Listed: 10 crystals that contain oxygen, with their minimum direct gaps from PBEsol+D3(BJ) calculations in GPAW. Before these calculations, the structures had been relaxed with PBE. Unlike the other columns, the mean atomic mass is not a result of the calculations but of the formula.

| crystal | structure | mean atomic mass (u) | minimum direct gap (eV) |
|---|---|---|---|
| ZnO | wurtzite | 40.69 | 0.62 |
| SnO2 | Pbcn | 50.24 | 0.91 |
| MgZn3O4 | Amm2 | 35.56 | 1.17 |
| MgGa4CdO8 | F-43m | 38.83 | 2.07 |
| Ge2SnO6 | C222 | 40.00 | 2.29 |
| AlGa3O6 | Cm | 33.21 | 2.42 |
| Ba3Mg2HgB3O9F3 | R3 | 42.60 | 2.80 |
| Si2SnO6 | C222 | 30.10 | 3.12 |
| SiGeO4 | C222_1 | 27.45 | 4.20 |
| SiO2 | P3_221 | 20.03 | 5.92 |

In most cases, the crystal with the higher mean atomic mass has the smaller minimum direct gap. Ba3Mg2HgB3O9F3 and MgZn3O4 go against this. Ba3Mg2HgB3O9F3 has the higher mean atomic mass (42.60 u against 35.56 u), yet its minimum direct gap is larger: 2.80 eV against 1.17 eV. The 3 crystals that contain silicon have a mean minimum direct gap of 4.41 eV, the others one of 1.75 eV.